A table of crystals of four elements with their maximum zone-centre phonon frequency without LO shift, mean nearest-neighbour distance and transverse speed of sound

For this exercise, the maximum zone-centre phonon frequency without LO shift, mean nearest-neighbour distance and transverse speed of sound of 10 crystals of four elements were calculated with PET-OMat-S, using UPET 0.3.1, and collected in the table below.

| crystal | structure | max. phonon at Γ, no LO shift (cm⁻¹) | mean nearest-neighbour distance (Å) | transverse speed of sound (km/s) |
|---|---|---|---|---|
| Zn2HgTe2Se | P3m1 | 199.59 | 2.6253 | 1.27 |
| Sr4In2PN | Amm2 | 340.08 | 2.8480 | 1.82 |
| HfNiSiGe | P2_1/m | 343.68 | 2.4436 | 2.02 |
| Al4CdAs4Se | R3m | 378.24 | 2.4896 | 2.89 |
| YSc3InN5 | R3m | 606.55 | 2.2988 | 4.56 |
| ZrNb2Mo3N6 | P3m1 | 606.86 | 2.1690 | 2.81 |
| Ti2AlMoC2 | P6_3mc | 654.74 | 2.2207 | 4.85 |
| HfTi4C2N3 | R3m | 671.57 | 2.1619 | 4.83 |
| TiNb4CN4 | C2/m | 706.12 | 2.1482 | 4.16 |
| Li2TaSbO6 | R-3 | 831.21 | 1.9811 | 3.98 |

Crystals with a larger mean nearest-neighbour distance mostly had a lower maximum zone-centre phonon frequency without LO shift, though the tendency was not strict. For Sr4In2PN compared with Zn2HgTe2Se, the tendency was reversed. The mean nearest-neighbour distance was 2.8480 Å against 2.6253 Å, while the maximum zone-centre phonon frequency without LO shift was 340.08 cm⁻¹ against 199.59 cm⁻¹, so Sr4In2PN had the larger mean nearest-neighbour distance and still the higher maximum zone-centre phonon frequency without LO shift. At one end of the range stood Sr4In2PN, with a mean nearest-neighbour distance of 2.8480 Å, the largest mean nearest-neighbour distance in the table. At the other end stood Li2TaSbO6, with 1.9811 Å.